The following table gives band gap and mean nearest-neighbour distance for 8 crystals of space group Pm-3m. The values were obtained from AM05 calculations performed with Quantum ESPRESSO.

| crystal | band gap (eV) | mean nearest-neighbour distance (Å) |
|---|---|---|
| Sc3GeSn | 0.00 | 2.68 |
| Cs3TeF | 2.21 | 3.16 |
| Sc3SnC | 0.00 | 2.43 |
| Sc3InB | 0.00 | 2.51 |
| K3TeF | 2.46 | 2.85 |
| Na3TeF | 2.13 | 2.55 |
| Rb3TeF | 2.14 | 3.00 |
| La3InC | 0.00 | 2.80 |

A larger mean nearest-neighbour distance is, for the most part, accompanied by a larger band gap. The tendency does not hold for La3InC compared with Na3TeF. Although the mean nearest-neighbour distance of La3InC is larger, 2.80 Å as opposed to 2.55 Å, its band gap of 0.00 eV is smaller than the 2.13 eV of Na3TeF.